**Crystals of space group Pmmm: net spin moment per atom and Young's modulus**

This table contains calculated net spin moment per atom and Young's modulus for 15 crystals of space group Pmmm. Method: PBEsol. Program: VASP.

| crystal | net moment per atom (μB) | Young's modulus (GPa) |
|---|---|---|
| Fe2CoNi | 1.8 | 201 |
| Fe2PdPt | 1.6 | 258 |
| Fe2NiPt | 1.6 | 262 |
| FeCo2Pt | 1.6 | 266 |
| Co3Ag | 1.2 | 190 |
| FeNiPt2 | 1.0 | 274 |
| FePd3 | 1.0 | 190 |
| FeNi5 | 1.0 | 274 |
| Co3Ni2Ru | 0.9 | 283 |
| Ni3Pd | 0.6 | 231 |
| CoNiCu2 | 0.5 | 191 |
| AlCoCu | 0.4 | 173 |
| TiTaCoRu | 0.4 | 218 |
| AlFeRe2 | 0.2 | 202 |
| TiAlCoPt | 0.2 | 212 |

Of all entries, Co3Ni2Ru has the highest Young's modulus, 283 GPa, and AlCoCu the lowest Young's modulus, 173 GPa. The data give no consistent trend of net spin moment per atom with Young's modulus. For Fe2CoNi and AlFeRe2, the Young's modulus is 201 GPa and 202 GPa respectively, nearly the same, whereas the net spin moment per atom is 1.8 μB and 0.2 μB.